**Values of maximum atomic spin moment and density of states near the Fermi level in films that contain cobalt**

We computed the maximum atomic spin moment and density of states near the Fermi level of 6 films that contain cobalt at the optB88-vdW level in SIESTA, and the table gathers the values. The geometries used throughout were relaxed beforehand with LDA, a different method from the one used for the properties.

| crystal | crystal structure | film | max. spin moment of an atom (μB) | DOS within 0.2 eV of the Fermi level (states/eV per atom) |
|---|---|---|---|---|
| CoAg(11-20) | WC type | 7.9 Å | 1.700 | 0.985 |
| Co2Pt3Ir(11-20) | – | 8 Å, Ir at the surface | 1.798 | 1.393 |
| Co2NiPt3(11-20) | – | 8 Å, Ni at the surface | 1.842 | 1.391 |
| CoRh(100) | Pmmn | 9.1 Å | 1.843 | 1.661 |
| CoPt(11-20) | – | 8 Å, Co at the surface | 2.007 | 1.260 |
| FeCo2Pt3(11-20) | – | 8 Å, Fe at the surface | 3.188 | 1.127 |

The density of states near the Fermi level ranges from 0.985 states/eV per atom for CoAg(11-20) to 1.661 states/eV per atom for CoRh(100). Knowing the maximum atomic spin moment of a crystal in this set says little about its density of states near the Fermi level.